### Calculated density of states near the Fermi level and work function for a set of films with (001) faces that contain copper

Listed below are 9 films with (001) faces that contain copper together with their density of states near the Fermi level and work function. These quantities were computed with PBEsol, and the calculations were run in VASP 6.6.1. Structural relaxation preceded these calculations and was performed with PBE.

```
crystal,crystal structure,film,DOS within 0.2 eV of the Fermi level (states/eV per atom),work function (eV)
Al2Cu2Pt(001),C2/m,8.9 Å,0.323,3.9
Fe2CuAuBi2(001),–,"8 Å, Bi at the surface",1.121,3.9
TiCu(001),P4/nmm,11.8 Å,1.148,4.2
Fe2CuAuSb2(001),–,"8 Å, Sb at the surface",1.169,4.2
Fe2CuAuP2(001),–,"8 Å, P at the surface",1.228,4.4
CuAgSn(001),I4/mmm,19.2 Å,0.331,4.4
AlCu3(001),Pmmn,13.7 Å,0.302,4.5
NiCu2Sn(001),Cmcm,8.6 Å,0.503,4.7
Sc3Cu2Ag4(001),–,"14 Å, Cu at the surface",0.776,4.7
```

The highest density of states near the Fermi level in the table belongs to Fe2CuAuP2(001), with 1.228 states/eV per atom. The lowest density of states near the Fermi level is that of AlCu3(001), with 0.302 states/eV per atom. Within this table, the density of states near the Fermi level and the work function show no clear relation to each other. A comparison of averages gives a mean density of states near the Fermi level of 1.173 states/eV per atom for the 3 crystals that contain iron, against 0.564 states/eV per atom for all other entries.